Data on crystals of space group Pmm2: density, maximum zone-centre phonon frequency without LO shift and volume per atom

This table collects calculated density, maximum zone-centre phonon frequency without LO shift and volume per atom for 12 crystals of space group Pmm2, obtained with LDA as implemented in CP2K.

```
crystal	density (g/cm³)	max. phonon at Γ, no LO shift (cm⁻¹)	volume per atom (Å³)
HgPb3Te3S	8.534	222.0	30.089
CdHgTeS	6.790	246.8	28.898
ZnHgSeS	6.774	286.2	23.105
GaInSbN	6.538	551.7	20.337
GaTlAsP	6.499	320.2	24.272
GaInBiP	6.427	298.6	27.420
In4SbAs2P	5.581	311.6	28.336
GaIn3As2P2	5.236	335.2	24.813
SiGe7	5.177	397.1	21.511
BAsC2	5.118	983.7	8.902
AlInSbAs	5.062	331.5	27.760
Si2GeSn	4.456	458.8	23.061
```

For maximum zone-centre phonon frequency without LO shift, the extremes are BAsC2 with 983.7 cm⁻¹ and HgPb3Te3S with 222.0 cm⁻¹. On the whole, the volume per atom runs against the maximum zone-centre phonon frequency without LO shift, with a higher maximum zone-centre phonon frequency without LO shift usually accompanied by a smaller volume per atom.

For AlInSbAs and ZnHgSeS, the tendency is reversed. Although AlInSbAs has the higher maximum zone-centre phonon frequency without LO shift (331.5 cm⁻¹ against 286.2 cm⁻¹), its volume per atom of 27.760 Å³ is larger than that of ZnHgSeS, 23.105 Å³. Averaged over the 3 crystals that contain sulfur, the maximum zone-centre phonon frequency without LO shift is 251.7 cm⁻¹, compared with 443.2 cm⁻¹ for the rest.